The mean nearest-neighbour distance and surface energy of films with (101) faces

The table covers 15 films with (101) faces. For each one it lists the mean nearest-neighbour distance and surface energy, as calculated in SevenNet 0.13.0 with SevenNet-l3i5.

| crystal | crystal structure | film | mean nearest-neighbour distance (Å) | surface energy (J/m²) |
|---|---|---|---|---|
| InTe(101) | I4/mcm | 5.5 Å | 2.95 | 0.107 |
| Na4SeS(101) | P4/mmm | 3.8 Å | 2.87 | 0.213 |
| NaBi(101) | P4/mmm | 8.5 Å | 3.32 | 0.266 |
| Bi2TeO2(101) | I4/mmm | 11.4 Å | 2.46 | 0.311 |
| RhPb2(101) | I4/mcm | 6.7 Å | 2.75 | 0.503 |
| Ba3In2O6(101) | I4/mmm | 12.4 Å | 2.28 | 0.584 |
| CuO(101) | P4_2/mmc | 7.7 Å | 1.87 | 0.593 |
| PtS(101) | P4_2/mmc | 18.1 Å | 2.32 | 0.647 |
| SrFe2As2(101) | I4/mmm | 11.1 Å | 2.48 | 0.798 |
| Sc2Co(101) | I4/mcm | 10.5 Å | 2.54 | 0.826 |
| Al2Cu(101) | I4/mcm | 11.3 Å | 2.51 | 1.055 |
| HfO2(101) | P4_2/nmc | 11.9 Å | 2.06 | 1.075 |
| NiRuSi4(101) | P4/mmm | 6.4 Å | 2.34 | 1.193 |
| Co2B(101) | I4/mcm | 4.8 Å | 2.03 | 2.564 |
| W2B(101) | I4/mcm | 3.6 Å | 2.12 | 3.901 |

Compare surface energy and mean nearest-neighbour distance and you find that the higher the surface energy, the smaller the mean nearest-neighbour distance, in most but not all cases. The tendency does not hold everywhere. Take NiRuSi4(101) and CuO(101): NiRuSi4(101) has the higher surface energy, 1.193 J/m² against 0.593 J/m², but its mean nearest-neighbour distance of 2.34 Å is larger than the 1.87 Å of CuO(101).